**Density, volume per atom and density of states near the Fermi level in a set of crystals that contain titanium**

The values in the following table are density, volume per atom and density of states near the Fermi level for 11 crystals that contain titanium, all computed with rev-vdW-DF2 in CP2K.

| crystal | density (g/cm³) | volume per atom (Å³) | DOS within 0.2 eV of the Fermi level (states/eV per atom) |
|---|---|---|---|
| TiTaC2 (Pmmn) | 9.94 | 10.56 | 0.29 |
| ZrTi2C3 (P-3m1) | 5.55 | 11.11 | 0.15 |
| Zr2TiC3 (P-3m1) | 6.09 | 12.11 | 0.15 |
| Ti2Ta2Nb2C3 (C2/m) | 9.16 | 13.68 | 0.51 |
| TiRuP (P-62m) | 7.22 | 13.80 | 0.76 |
| TiNbSi4 (F222) | 4.82 | 14.54 | 0.27 |
| TiGa5Co (P4/mmm) | 7.05 | 15.32 | 0.42 |
| TiNbMo2 (Imm2) | 8.47 | 16.31 | 0.84 |
| HfTiSi (P-62m) | 8.22 | 17.14 | 0.56 |
| ZrTiGe2 (R-3m) | 6.20 | 19.04 | 0.27 |
| TiPtSe4 (C2/m) | 6.97 | 22.19 | 0.25 |

The volume per atom is largest for TiPtSe4, with 22.19 Å³, and smallest for TiTaC2, with 10.56 Å³. There is no clear link between volume per atom and density of states near the Fermi level in this set. Taking the 4 crystals that contain carbon separately, their mean volume per atom comes to 11.87 Å³, while the others average 16.91 Å³.